Crystals of space group R-3m: elastic constant C12, elastic constant C33, basal-plane lattice thermal conductivity at 300 K and elastic constant C44

Below are the calculated elastic constant C12, elastic constant C33, basal-plane lattice thermal conductivity at 300 K and elastic constant C44 of 16 crystals of space group R-3m. The calculations used PET-OMat-S as implemented in UPET.

```json
[
  {"crystal": "Ba2PI", "C12 (GPa)": 12, "C33 (GPa)": 34, "basal-plane lattice thermal conductivity at 300 K (W/(m K))": 1, "C44 (GPa)": 13},
  {"crystal": "Ba2PBr", "C12 (GPa)": 15, "C33 (GPa)": 37, "basal-plane lattice thermal conductivity at 300 K (W/(m K))": 2, "C44 (GPa)": 14},
  {"crystal": "Ca2PBr", "C12 (GPa)": 21, "C33 (GPa)": 54, "basal-plane lattice thermal conductivity at 300 K (W/(m K))": 3, "C44 (GPa)": 16},
  {"crystal": "Li4NCl", "C12 (GPa)": 24, "C33 (GPa)": 71, "basal-plane lattice thermal conductivity at 300 K (W/(m K))": 3, "C44 (GPa)": 25},
  {"crystal": "CaCN2", "C12 (GPa)": 32, "C33 (GPa)": 191, "basal-plane lattice thermal conductivity at 300 K (W/(m K))": 12, "C44 (GPa)": 11},
  {"crystal": "LiScS2", "C12 (GPa)": 33, "C33 (GPa)": 85, "basal-plane lattice thermal conductivity at 300 K (W/(m K))": 5, "C44 (GPa)": 24},
  {"crystal": "InCuO2", "C12 (GPa)": 65, "C33 (GPa)": 295, "basal-plane lattice thermal conductivity at 300 K (W/(m K))": 15, "C44 (GPa)": 25},
  {"crystal": "AlCuO2", "C12 (GPa)": 71, "C33 (GPa)": 527, "basal-plane lattice thermal conductivity at 300 K (W/(m K))": 41, "C44 (GPa)": 33},
  {"crystal": "MgSnN2", "C12 (GPa)": 83, "C33 (GPa)": 315, "basal-plane lattice thermal conductivity at 300 K (W/(m K))": 14, "C44 (GPa)": 90},
  {"crystal": "Mg3Zn2O5", "C12 (GPa)": 92, "C33 (GPa)": 302, "basal-plane lattice thermal conductivity at 300 K (W/(m K))": 8, "C44 (GPa)": 65},
  {"crystal": "Y2ScInN4", "C12 (GPa)": 98, "C33 (GPa)": 312, "basal-plane lattice thermal conductivity at 300 K (W/(m K))": 8, "C44 (GPa)": 83},
  {"crystal": "Mg2ZnCdO4", "C12 (GPa)": 99, "C33 (GPa)": 275, "basal-plane lattice thermal conductivity at 300 K (W/(m K))": 6, "C44 (GPa)": 62},
  {"crystal": "GaAlN2", "C12 (GPa)": 104, "C33 (GPa)": 521, "basal-plane lattice thermal conductivity at 300 K (W/(m K))": 14, "C44 (GPa)": 127},
  {"crystal": "Y2ScAlN4", "C12 (GPa)": 121, "C33 (GPa)": 366, "basal-plane lattice thermal conductivity at 300 K (W/(m K))": 5, "C44 (GPa)": 106},
  {"crystal": "ScAlN2", "C12 (GPa)": 126, "C33 (GPa)": 468, "basal-plane lattice thermal conductivity at 300 K (W/(m K))": 17, "C44 (GPa)": 129},
  {"crystal": "SrCN2", "C12 (GPa)": 373, "C33 (GPa)": 375, "basal-plane lattice thermal conductivity at 300 K (W/(m K))": 7, "C44 (GPa)": 0}
]
```

The highest basal-plane lattice thermal conductivity at 300 K in the table belongs to AlCuO2 (41 W/(m K)), the lowest to Ba2PI (1 W/(m K)). On the whole, basal-plane lattice thermal conductivity at 300 K and elastic constant C33 rise together in this table: where the basal-plane lattice thermal conductivity at 300 K is higher, the elastic constant C33 is mostly higher too. A departure from this pattern is seen for CaCN2 and Y2ScAlN4. Their basal-plane lattice thermal conductivities at 300 K are 12 W/(m K) and 5 W/(m K), so CaCN2 has the higher basal-plane lattice thermal conductivity at 300 K, but the elastic constants C33 are 191 GPa and 366 GPa, so the elastic constant C33 of CaCN2 is lower.